For 8 crystals of space group R-3m, Fermi velocity and density of states near the Fermi level were computed with LDA, using GPAW, and are collected below.

| crystal | mean Fermi velocity (×10⁵ m/s) | DOS within 0.2 eV of the Fermi level (states/eV per atom) |
|---|---|---|
| SiSn | 4.501 | 0.231 |
| MgHfP2 | 6.426 | 0.181 |
| MgHfBi2 | 5.383 | 0.378 |
| ZnHgS2 | 4.490 | 0.303 |
| NaTiS2 | 3.216 | 0.599 |
| Mo2N | 4.202 | 0.558 |
| GaInTe2 | 9.672 | 0.407 |
| MnNi | 2.921 | 1.581 |

Sorting by density of states near the Fermi level roughly reverses the order by Fermi velocity, with a higher density of states near the Fermi level usually meaning a lower Fermi velocity. Not every pair follows the tendency. The density of states near the Fermi level of GaInTe2 is higher than that of SiSn (0.407 states/eV per atom versus 0.231 states/eV per atom), while its Fermi velocity of 9.672 ×10⁵ m/s is higher than the 4.501 ×10⁵ m/s of SiSn. Of all entries, GaInTe2 comes out with the highest Fermi velocity (9.672 ×10⁵ m/s) and MnNi with the lowest Fermi velocity (2.921 ×10⁵ m/s).